### Crystals of three elements and their calculated effective hole mass and effective electron mass

The table summarizes the effective hole mass and effective electron mass computed for 10 crystals of three elements, using the GFN1-xTB method as implemented in tblite 0.8.0. Structural relaxation was performed separately, using PBEsol, before the properties were computed.

```
crystal         hole mass (mₑ)  electron mass (mₑ)
Si4GeC5 (P3m1)           0.794                0.83
Si5GeN8 (Pm)             1.679                0.70
TiSi3C4 (P3m1)           1.461                1.14
TiSi6C7 (R3m)            1.398                1.67
Si4SnC5 (P3m1)           1.355                0.78
Si4PbC5 (P3m1)           1.562                0.98
ZrSi3C4 (P3m1)           1.350                1.46
Si6GeC7 (R3m)            0.919                0.52
Si4SnC5 (R3m)            1.523                0.60
ZrSi4C5 (P3m1)           1.244                3.80
```

The largest effective electron mass is found for ZrSi4C5 (3.80 mₑ), the smallest for Si6GeC7 (0.52 mₑ). A clear connection between effective hole mass and effective electron mass cannot be established from these data. For the series Si4GeC5 0.83 mₑ, Si4SnC5 (P3m1) 0.78 mₑ, Si4PbC5 0.98 mₑ, obtained by moving one element down its group, the steps in effective electron mass do not all have the same sign.